This table gives calculated density and volume per atom for 15 elemental crystals. The calculations used PBE0 and were run in VASP.

\begin{tabular}{lrrr}
\hline
crystal & structure & density (g/cm³) & volume per atom (Å³) \\
\hline
Pt & fcc & 21.6 & 15.0 \\
Au & fcc & 18.4 & 17.7 \\
Ta & bcc & 16.4 & 18.3 \\
Au & Pm-3m & 15.9 & 20.5 \\
Pd & fcc & 12.0 & 14.7 \\
Pb & fcc & 11.3 & 30.6 \\
Cu & hcp & 8.7 & 12.1 \\
Sb & I4/mmm & 7.7 & 26.1 \\
Sb & Pm-3m & 7.3 & 27.8 \\
C & diamond & 3.6 & 5.6 \\
Al & C2/m & 2.7 & 16.3 \\
B & Pm-3m & 2.7 & 6.6 \\
Al & hcp & 2.7 & 16.7 \\
Sr & fcc & 2.5 & 57.4 \\
Na & hcp & 1.0 & 37.8 \\
\hline
\end{tabular}

The density does not follow the volume per atom in any clear way. The density follows from two numbers: the mean atomic mass and the volume per atom. Mass in u over volume in Å³, times 1.6605, gives g/cm³. Of all entries, Pt has the highest density (21.6 g/cm³) and Na the lowest density (1.0 g/cm³).